Bulk modulus and volume per atom in crystals of space group P6_3mc, computed values

Calculated values only: bulk modulus and volume per atom of 9 crystals of space group P6_3mc, obtained with UPET at the PET-OMAD-S level.

```
crystal,bulk modulus (GPa),volume per atom (Å³)
SiC,213,10.35
ZrSiC2,158,13.24
Cd4HgS5,60,24.86
HgS,59,25.32
MgS,56,22.54
LiLaGe,50,22.42
Li6ZnS4,40,15.78
HgCdTe2,39,34.45
Na2LiSb,19,25.76
```

Broadly, where the volume per atom is larger, the bulk modulus is lower. Compare Cd4HgS5 with Li6ZnS4. The volume per atom of Cd4HgS5 is 24.86 Å³, that of Li6ZnS4 15.78 Å³, and yet the bulk modulus of Cd4HgS5 (60 GPa) is higher than that of Li6ZnS4 (40 GPa).

A further exception: HgS has the larger volume per atom (25.32 Å³ against 22.42 Å³ for LiLaGe), but its bulk modulus (59 GPa) is higher than the 50 GPa of LiLaGe. Between Na2LiSb (19 GPa) and SiC (213 GPa) lies the whole spread of bulk modulus in this table. Mean bulk modulus: 36 GPa for the 3 crystals that contain lithium, 98 GPa for all others.